### Calculated outward shift of the neighbours, defect formation energy and maximum shift of a host atom for point defects in crystals that contain zinc

Below you'll find outward shift of the neighbours, defect formation energy and maximum shift of a host atom of 11 point defects in crystals that contain zinc, as calculated with PBE in VASP 6.6.1.

| crystal | crystal structure | defect | mean outward shift of neighbours (Å) | defect formation energy (eV) | max. shift of a host atom (Å) |
|---|---|---|---|---|---|
| Zn2SnO4 | spinel | Sn vacancy, cell of 27 atoms | 0.2 | 8.3 | 0.25 |
| Mg6ZnCdO8 | P4/mmm | Cd-on-Mg antisite (site 2 of 3), cell of 32 atoms | 0.1 | 4.4 | 0.14 |
| ZnCd5Se5S | P3m1 | Zn-on-Se antisite (site 2 of 5), cell of 36 atoms | 0.1 | 3.6 | 0.21 |
| Zn2SeS | P3m1 | Zn vacancy (next to 1 S and 3 Se), −3% biaxial strain in the (0001) plane, cell of 35 atoms | -0.2 | 2.6 | 0.24 |
| MgZnO2 | R-3m | Mg vacancy, cell of 31 atoms | 0.1 | 7.3 | 0.17 |
| Zn4CdS5 | R3m | S vacancy (site 1 of 5), cell of 29 atoms | -0.3 | 1.8 | 0.51 |
| Mg2Zn3CdO6 | P3m1 | O vacancy (site 4 of 6), cell of 35 atoms | -0.2 | 3.8 | 0.31 |
| Mg4ZnO5 | R-3m | Zn vacancy, cell of 39 atoms | 0.1 | 5.2 | 0.09 |
| Ta4Zn5 | I4/mmm | Ta vacancy, cell of 26 atoms | 0.0 | 2.3 | 0.26 |
| ZnCd3Te2Se2 | Cmm2 | Te-on-Zn antisite, cell of 32 atoms | 0.3 | 2.7 | 0.61 |
| Mg2Zn3O5 | R3m | Mg vacancy (site 1 of 2), cell of 29 atoms | 0.3 | 8.1 | 0.32 |

In general, a larger outward shift of the neighbours comes with a higher defect formation energy in this table. Compare the Te-on-Zn antisite in ZnCd3Te2Se2 with the Mg vacancy in MgZnO2: the Te-on-Zn antisite in ZnCd3Te2Se2 has the larger outward shift of the neighbours, 0.3 Å against 0.1 Å, while its defect formation energy of 2.7 eV is lower than the 7.3 eV of the Mg vacancy in MgZnO2. If you take the 6 crystals that contain oxygen, their defect formation energy averages 6.2 eV, while the rest come to 2.6 eV. Energies refer to neutral defects, with atoms exchanged with the pure elements.